We look at 11 crystals that contain zirconium. Their band gap, mean nearest-neighbour distance and formation energy were calculated with HSE06. The code was VASP 6.6.1. Mean atomic mass comes from the formula alone. No calculation is needed.

```
crystal	structure	band gap (eV)	mean nearest-neighbour distance (Å)	mean atomic mass (u)	formation energy (eV/atom)
ZrPb2O4	I4/mmm	2.81	2.16	81.37	-2.0306
ZrS	P4/nmm	0.00	2.61	61.64	-1.6089
ZrS	zinc blende	0.00	2.47	61.64	-1.0229
Zr2HfTiS8	C222	0.90	2.46	55.44	-1.5050
Ba4ZrHfTi2O12	I4/mmm	3.33	2.17	55.34	-3.3825
SrZrO3	R-3c	5.28	2.18	45.37	-3.4633
Zr3SnO8	Immm	4.31	2.08	43.36	-3.1200
ZrO2	rutile	5.26	2.10	41.07	-3.6075
ZrO2	I4_1/amd	5.59	2.07	41.07	-3.6393
ZrZnO3	I4/mcm	2.09	2.10	40.92	-2.3545
ZrSiO4	F-43m	6.41	1.67	30.55	-3.1946
```

The largest mean nearest-neighbour distance in the table belongs to ZrS (P4/nmm). The smallest belongs to ZrSiO4. Crystals with a larger mean nearest-neighbour distance mostly have a smaller band gap. Compare SrZrO3 with ZrZnO3. SrZrO3 has the larger mean nearest-neighbour distance: 2.18 Å against 2.10 Å. Its band gap is larger, though: 5.28 eV against 2.09 eV. Compare ZrO2 (I4_1/amd) and ZrZnO3. The mean nearest-neighbour distance is almost equal (2.07 Å, 2.10 Å). The band gap is not (5.59 eV, 2.09 eV).